**Calculated density of states near the Fermi level and change in volume per atom for zirconium-doped crystals**

The table covers 12 zirconium-doped crystals. For each one it lists the density of states near the Fermi level and change in volume per atom, as calculated in GPAW with PBEsol.

| crystal | crystal structure | defect | DOS within 0.4 eV of the Fermi level (states/eV per atom) | change in volume (%) |
|---|---|---|---|---|
| CaMg2 | P6_3/mmc | Zr-doped, cell of 36 atoms | 0.726 | −2.287 |
| Ti5Ge3 | P6_3/mcm | Zr-doped, cell of 32 atoms | 0.723 | 1.047 |
| HfMo2 | cubic Laves | Zr-doped, cell of 24 atoms | 0.580 | 0.168 |
| CaCu5 | P6/mmm | Zr-doped, cell of 36 atoms | 0.443 | −1.415 |
| LuIn3 | Cu3Au type | Zr-doped, cell of 32 atoms | 0.373 | −0.703 |
| HfAl2 | P6_3/mmc | Zr-doped, cell of 36 atoms | 0.354 | 0.168 |
| HfNbAlC | P-3m1 | Zr-doped, cell of 32 atoms | 0.347 | 0.228 |
| HfNbC2 | P4/mmm | Zr-doped, cell of 32 atoms | 0.280 | 0.177 |
| TiNbSi4 | F222 | Zr-doped, cell of 36 atoms | 0.270 | 1.057 |
| YC2 | I4/mmm | Zr-doped, cell of 24 atoms | 0.268 | −2.534 |
| Ta2NbWC4 | P3m1 | Zr-doped, cell of 32 atoms | 0.237 | 0.823 |
| LaB6 | Pm-3m | Zr-doped, cell of 28 atoms | 0.144 | −0.840 |

In this table there is no clear relation between density of states near the Fermi level and change in volume per atom. It helps to group the crystals. Those that contain carbon, 4 in all, have a mean density of states near the Fermi level of 0.283 states/eV per atom, while the others come to 0.452 states/eV per atom. Of all the crystals listed, Zr-doped CaMg2 has the highest density of states near the Fermi level (0.726 states/eV per atom) and Zr-doped LaB6 the lowest (0.144 states/eV per atom). The density of states near the Fermi level hardly differs between Zr-doped CaMg2 (0.726 states/eV per atom) and Zr-doped Ti5Ge3 (0.723 states/eV per atom). The change in volume per atom, on the other hand, does: −2.287 % against 1.047 %.